The entries in the table are the band gaps of 8 crystals that contain cadmium, computed with PBEsol in VASP. Unlike the other columns, the mean atomic mass needs no calculation. It is fixed by the formula alone.

\begin{tabular}{lrrr}
\hline
crystal & structure & band gap (eV) & mean atomic mass (u) \\
\hline
Cd4Te3S & Cm & 0.37 & 108 \\
CdPbS3 & R3c & 0.00 & 83 \\
Cd3Ge2 & P-6m2 & 0.00 & 96 \\
TiCd7Se8 & P3m1 & 0.00 & 92 \\
CdI2 & CdI2 type & 2.36 & 122 \\
CdH2O2 & P-3m1 & 1.61 & 29 \\
SrCdSiS4 & Ama2 & 2.73 & 51 \\
Zr3Cd2 & P4/mmm & 0.00 & 100 \\
\hline
\end{tabular}

Between the mean atomic mass and the band gap there is no clear relation in this table.